This exercise uses 12 crystals of space group P3m1. Their volume per atom and bulk modulus come from calculations with PET-OMat-S in UPET.

```
crystal        volume per atom (Å³)  bulk modulus (GPa)
TiTa2AlCo8                     12.3              196.91
TaGeC2                         13.3              176.60
MnCo6Ni5                       10.8              161.08
NiPtGe                         14.6              143.50
Al3NiAg                        15.7              108.61
InCoAgPd                       16.7              102.50
Fe3Co7                         10.8               98.77
Ni2AgAuPd2Sn2                  18.8               84.41
Si5Ge7                         22.3               69.23
MnCrSeS                        16.6               50.32
In6SbAs5                       30.8               46.02
MgCd2Te3                       35.7               35.24
```

The bulk modulus ranges from 35.24 GPa for MgCd2Te3 to 196.91 GPa for TiTa2AlCo8. As a rule, the bulk modulus is lower in the crystals whose volume per atom is larger. The rule is not strict. The trend fails for NiPtGe and Fe3Co7. Their volume per atom values are 14.6 Å³ and 10.8 Å³. Their bulk modulus values are 143.50 GPa and 98.77 GPa. The bulk modulus of NiPtGe is higher, although its volume per atom is larger. 4 crystals in the table contain cobalt. Their mean bulk modulus is 139.81 GPa. The other crystals have a mean bulk modulus of 89.24 GPa.